Formation energy, longitudinal speed of sound and maximum zone-centre phonon frequency without LO shift of crystals of space group P4/mmm

Values for formation energy, longitudinal speed of sound and maximum zone-centre phonon frequency without LO shift of 7 crystals of space group P4/mmm come from PET-OMat-S calculations run in UPET.

| crystal | formation energy (eV/atom) | longitudinal speed of sound (km/s) | max. phonon at Γ, no LO shift (cm⁻¹) |
|---|---|---|---|
| Ti4CN3 | −1.58 | 9.7 | 626.31 |
| Ti2TaAlRu4 | −0.72 | 6.0 | 357.93 |
| KPd2As2 | −0.40 | 3.9 | 201.92 |
| ZnPbS2 | −0.32 | 3.8 | 212.61 |
| MnFeCo2 | −0.06 | 5.9 | 299.35 |
| Mn2NiAu | −0.03 | 4.5 | 228.78 |
| MnFeCo6 | 0.04 | 4.8 | 276.46 |

Crystals with a higher maximum zone-centre phonon frequency without LO shift mostly have a higher longitudinal speed of sound too. An exception: ZnPbS2 has a higher maximum zone-centre phonon frequency without LO shift than KPd2As2 (212.61 cm⁻¹, 201.92 cm⁻¹), and still its longitudinal speed of sound is lower (3.8 km/s, 3.9 km/s).